I ran LDA calculations in VASP on 9 crystals that contain selenium, and the table below collects their net spin moments per atom. The mean atomic mass is not a calculated result. It follows directly from the formula.

```
crystal     structure  mean atomic mass (u)  net moment per atom (μB)
Mn3SeS2          Immm                 51.32                      1.80
ZnCr2Se4       spinel                 69.32                      0.84
CrAgTeSe          R3m                 91.61                      0.75
MgMn2Se4       spinel                 64.30                      0.60
MoSe2            Pa-3                 84.63                      0.32
CsTiTeSe         Pmm2                 96.84                      0.25
ReMoSeS3         P3m1                 76.22                      0.04
VSeS             P3m1                 53.99                      0.00
CoCu2SnSe4       Fmm2                 77.58                      0.00
```

The mean atomic mass does not follow the net spin moment per atom in any clear way here.